Films with (311) faces: calculated work function and density of states near the Fermi level

The following values of work function and density of states near the Fermi level were obtained from PBEsol calculations in GPAW 26.7.0 for 14 films with (311) faces.

| crystal | crystal structure | film | work function (eV) | DOS within 0.2 eV of the Fermi level (states/eV per atom) |
|---|---|---|---|---|
| Ta(311) | bcc | 6.4 Å | 3.98 | 1.282 |
| CoSi2(311) | fluorite | 6.4 Å | 4.81 | 0.527 |
| Ni(311) | fcc | 11.5 Å | 4.83 | 1.665 |
| Pt(311) | fcc | 3.5 Å | 5.49 | 1.817 |
| Cu(311) | fcc | 9.7 Å | 4.60 | 0.327 |
| Cs2Sr9(311) | – | 8 Å, Cs at the surface | 2.08 | 1.334 |
| Co(311) | fcc | 10.4 Å | 4.61 | 1.094 |
| Sr(311) | – | 8 Å, Sr at the surface | 2.53 | 1.495 |
| Rh(311) | fcc | 4.6 Å | 5.19 | 1.981 |
| Au2Ge3Sn(311) | – | 8 Å, Sn at the surface | 4.40 | 0.371 |
| AuGe2(311) | fluorite | 7.5 Å | 4.56 | 0.341 |
| Nb(311) | bcc | 4.5 Å | 3.77 | 1.321 |
| Mo(311) | bcc | 3.8 Å | 4.27 | 1.025 |
| Al(311) | fcc | 3.6 Å | 4.48 | 0.637 |

No clear connection between the work function and the density of states near the Fermi level can be seen among these crystals. The density of states near the Fermi level ranges from 0.327 states/eV per atom for Cu(311) to 1.981 states/eV per atom for Rh(311). Although the work function of Cu(311) (4.60 eV) is close to that of Co(311) (4.61 eV), their density of states near the Fermi level differs clearly: 0.327 states/eV per atom against 1.094 states/eV per atom.